Calculated values, PET-MAD-S 1.6+D3(BJ) in UPET: shear modulus, bulk modulus, formation energy and volume per atom for 9 crystals that contain phosphorus, one row per crystal.

```
crystal	structure	shear modulus (GPa)	bulk modulus (GPa)	formation energy (eV/atom)	volume per atom (Å³)
Al2In2SbAs2P	Pm	30	60.9	-0.3885	26.02
Al2In2SbP3	Amm2	32	66.1	-0.3770	24.73
Ga2In2SbAsP2	Pm	33	62.7	-0.3308	25.20
Ga6Cu2As3PTe4	Fmm2	33	60.3	-0.3790	24.27
In7P6N	Imm2	33	72.9	-0.2797	23.66
Ga3In2As4P	R3m	35	63.2	-0.3962	24.15
AlGa2In3P6	Cm	38	73.1	-0.4367	22.65
SiBPN4	R3	92	211.5	-1.0097	11.65
Ta3NbP4	C2	103	174.2	-1.0818	15.50
```

- Al2In2SbAs2P has the largest volume per atom in the table (26.02 Å³), and SiBPN4 has the smallest volume per atom (11.65 Å³).
- Crystals with a larger volume per atom mostly have a lower shear modulus, though not in every case.
- Compare Ga2In2SbAsP2 and Al2In2SbP3. The volume per atom of Ga2In2SbAsP2 is larger (25.20 Å³ against 24.73 Å³), and still its shear modulus is higher (33 GPa against 32 GPa).
- Averaged over the 6 crystals that contain indium, the volume per atom is 24.40 Å³. For the rest it is 17.14 Å³.